For this report I calculated the band gap and refractive index at 589 nm of 10 crystals that contain oxygen, using r2SCAN+rVV10 in VASP, and the results are gathered in the table below.

\begin{tabular}{lrrr}
\hline
crystal & structure & band gap (eV) & refractive index at 589 nm \\
\hline
PbO2 & rutile & 0.00 & 2.4 \\
Mg2ZnSn3O6 & Pm & 1.32 & 3.0 \\
BiFeO3 & P4mm & 1.63 & 3.1 \\
Mn3MoO6 & R-3 & 0.27 & 1.7 \\
LaFeO3 & P4mm & 1.59 & 2.7 \\
Ba2HfNbO6 & P4/mmm & 0.00 & 1.8 \\
GePb5O8 & P-1 & 2.63 & 2.7 \\
Sn2O3 & R-3 & 2.61 & 2.3 \\
ScFeO3 & P4mm & 1.78 & 2.6 \\
GeSnO3 & R-3 & 2.98 & 2.2 \\
\hline
\end{tabular}

Of the crystals in the table, BiFeO3 has the highest refractive index at 589 nm (3.1) and Mn3MoO6 has the lowest refractive index at 589 nm (1.7). The band gap and the refractive index at 589 nm do not appear to be related in any obvious way here. If the table is split into the 3 crystals that contain iron and the remainder, the mean refractive index at 589 nm is 2.8 for the first group and 2.3 for the second.